Tellurium-doped crystals and their substitution energy and gap between filled and empty levels

For 10 tellurium-doped crystals, the substitution energy and gap between filled and empty levels were calculated with r2SCAN. The program used was VASP 6.6.1. The table below shows the results.

```
crystal,crystal structure,defect,substitution energy (eV),gap between filled and empty levels (eV)
In2Ge2O7,Fd-3m,"Te-doped, cell of 44 atoms",8.112,0.348
SiC,zinc blende,"Te-doped, cell of 32 atoms",7.210,0.000
ZnS,P6_3mc,"Te-doped, cell of 48 atoms",4.378,0.989
BiSeI,Pnma,"Te-doped, cell of 24 atoms",1.653,0.592
CdSiP2,I-42d,"Te-doped, cell of 32 atoms",1.632,0.000
Sc2S3,Fddd,"Te-doped, cell of 40 atoms",1.615,1.077
Hf4CoIr3Sb4,P-43m,"Te-doped, cell of 24 atoms",1.429,0.000
ThSeO,P4/nmm,"Te-doped, cell of 24 atoms",1.302,1.132
CuI,zinc blende,"Te-doped, cell of 32 atoms",0.607,0.000
Ag2HgSiSe2S2,C2,"Te-doped, cell of 32 atoms",0.448,0.507
```

The substitution energy is highest for Te-doped In2Ge2O7, at 8.112 eV, and lowest for Te-doped Ag2HgSiSe2S2, at 0.448 eV. In this table, the gap between filled and empty levels and the substitution energy show no clear relation. Each defect is neutral, and its energy is counted relative to the pure elements, which supply or take up the exchanged atoms.